We calculate the maximum shift of a host atom, maximum atomic spin moment, outward shift of the neighbours and gap between filled and empty levels of 6 point defects in crystals that contain magnesium with r2SCAN+rVV10, using the unnamed plane-wave code, and collect the results in the table below.

<table>
<tr><th>crystal</th><th>crystal structure</th><th>defect</th><th>max. shift of a host atom (Å)</th><th>max. spin moment of an atom (μB)</th><th>mean outward shift of neighbours (Å)</th><th>gap between filled and empty levels (eV)</th></tr>
<tr><td>KMgF3</td><td>cubic perovskite</td><td>F vacancy, cell of 39 atoms</td><td>0.038</td><td>0.02</td><td>0.0</td><td>1.47</td></tr>
<tr><td>Mg2VO3</td><td>Immm</td><td>O vacancy (site 2 of 2), cell of 47 atoms</td><td>0.107</td><td>2.27</td><td>0.0</td><td>2.15</td></tr>
<tr><td>RbMgF3</td><td>cubic perovskite</td><td>Mg vacancy, cell of 39 atoms</td><td>0.118</td><td>0.22</td><td>0.1</td><td>0.00</td></tr>
<tr><td>Mg14Ge5O24</td><td>Pbam</td><td>Mg vacancy (site 6 of 6), cell of 85 atoms</td><td>0.252</td><td>0.57</td><td>0.1</td><td>0.17</td></tr>
<tr><td>Mg3BN3</td><td>P4/mmm</td><td>B vacancy, cell of 55 atoms</td><td>0.283</td><td>0.42</td><td>0.3</td><td>0.00</td></tr>
<tr><td>MgH2O2</td><td>P-3m1</td><td>H vacancy, cell of 44 atoms</td><td>0.337</td><td>0.78</td><td>0.1</td><td>1.39</td></tr>
</table>

As the gap between filled and empty levels rises, the outward shift of the neighbours tends to fall.